The table lists the volume per atom and density of 8 crystals of space group Fmm2, which we calculate with PBE in VASP 6.6.1. The formula alone fixes the mean atomic mass, so the calculations do not affect it.

```
crystal	volume per atom (Å³)	density (g/cm³)	mean atomic mass (u)
Sc6GaInN8	13.50	4.4	35
Si3Ge	22.36	2.9	39
Co2Ni2Si7Sn	13.98	5.5	46
Si3Sn	25.21	3.3	51
K2WBr3Cl3	30.39	3.7	68
Si3Pb	26.38	4.6	73
Ta10Si3Ge3	16.44	13.3	132
Ta2Nb2W	17.70	13.7	146
```

Ta2Nb2W shows the highest density in the table (13.7 g/cm³), while Si3Ge shows the lowest (2.9 g/cm³). A higher density tends to go with a higher mean atomic mass in this set. Sc6GaInN8 and Si3Sn run against this tendency: Sc6GaInN8 has the higher density of the two (4.4 g/cm³ against 3.3 g/cm³), yet its mean atomic mass, 35 u, is lower than that of Si3Sn, 51 u. Density divides mean atomic mass by volume per atom. For Si3Sn the volume per atom is 25.21 Å³, for Sc6GaInN8 it is 13.50 Å³, and this extra room makes Si3Sn the less dense of the two even though its atoms are heavier. Co2Ni2Si7Sn and K2WBr3Cl3 likewise break the pattern. Co2Ni2Si7Sn shows the higher density, 5.5 g/cm³ compared with 3.7 g/cm³, but its mean atomic mass is lower, at 46 u compared with 68 u for K2WBr3Cl3. The larger volume per atom of K2WBr3Cl3 explains why it is less dense than Co2Ni2Si7Sn despite its heavier atoms: the volume per atom is 30.39 Å³ for K2WBr3Cl3 and 13.98 Å³ for Co2Ni2Si7Sn. In Si3Ge 2.9 g/cm³, Si3Sn 3.3 g/cm³, Si3Pb 4.6 g/cm³, each step down the group raises the density.